### Crystals of space group P3m1 that contain nitrogen: calculated c-axis lattice thermal conductivity at 300 K and lattice parameter a

Below, 10 crystals of space group P3m1 that contain nitrogen are listed together with their c-axis lattice thermal conductivity at 300 K and lattice parameter a, which were obtained from PET-MAD-S 1.6 calculations in UPET 0.3.1.

```
crystal  c-axis lattice thermal conductivity at 300 K (W/(m K))  a (Å)
GaAl3N4                                                    76.5  3.125
ScAl5N6                                                    39.9  3.164
ScGa5N6                                                    54.5  3.229
ScAl3N4                                                    42.1  3.196
AlIn3N4                                                    41.5  3.425
GaInN2                                                     70.4  3.361
AlB3N4                                                    100.0  2.695
ScIn5N6                                                    32.2  3.547
AlBPN                                                     130.6  3.164
Ga3AlN4                                                   106.0  3.163
```

The c-axis lattice thermal conductivity at 300 K ranges from 32.2 W/(m K) for ScIn5N6 to 130.6 W/(m K) for AlBPN. A tendency is seen for the c-axis lattice thermal conductivity at 300 K to fall as the lattice parameter a rises: a larger lattice parameter a mostly goes with a lower c-axis lattice thermal conductivity at 300 K. This tendency is not followed by GaInN2 and ScAl5N6. Although GaInN2 has the larger lattice parameter a (3.361 Å, compared with 3.164 Å for ScAl5N6), its c-axis lattice thermal conductivity at 300 K of 70.4 W/(m K) is higher than the 39.9 W/(m K) of ScAl5N6. A further exception is found for AlBPN and GaAl3N4: the lattice parameter a of AlBPN is larger (3.164 Å against 3.125 Å), yet its c-axis lattice thermal conductivity at 300 K is higher (130.6 W/(m K) against 76.5 W/(m K)).